Each row is one of 6 films with (110) faces that contain phosphorus. The columns give band gap, work function and mean nearest-neighbour distance. Every value was calculated with PBE, using the unnamed plane-wave code.

| crystal | crystal structure | film | band gap (eV) | work function (eV) | mean nearest-neighbour distance (Å) |
|---|---|---|---|---|---|
| Au2PbP2(110) | Cmcm | 6.4 Å | 0.000 | 4.584 | 2.4352 |
| In3AsP2(110) | P4mm | 11.3 Å | 0.000 | 4.235 | 2.5967 |
| Cu2P2O7(110) | C2/m | 15.6 Å | 0.000 | 6.536 | 1.6126 |
| NbP(110) | I4_1md | 7.1 Å | 0.000 | 3.954 | 2.4668 |
| Sr2SnBiP2(110) | P4mm | 6.3 Å | 0.000 | 3.756 | 2.6930 |
| B7Sb2P5(110) | – | 11 Å, Sb at the surface | 0.000 | 4.000 | 1.9636 |

The largest mean nearest-neighbour distance belongs to Sr2SnBiP2(110), at 2.6930 Å. The smallest belongs to Cu2P2O7(110), at 1.6126 Å. The mean nearest-neighbour distance and the work function tend to move in opposite directions. Crystals with a larger mean nearest-neighbour distance mostly have a smaller work function. The trend fails for Au2PbP2(110) and B7Sb2P5(110). By mean nearest-neighbour distance, Au2PbP2(110) is ahead: 2.4352 Å against 1.9636 Å. By work function, the result is larger for Au2PbP2(110): 4.584 eV against 4.000 eV.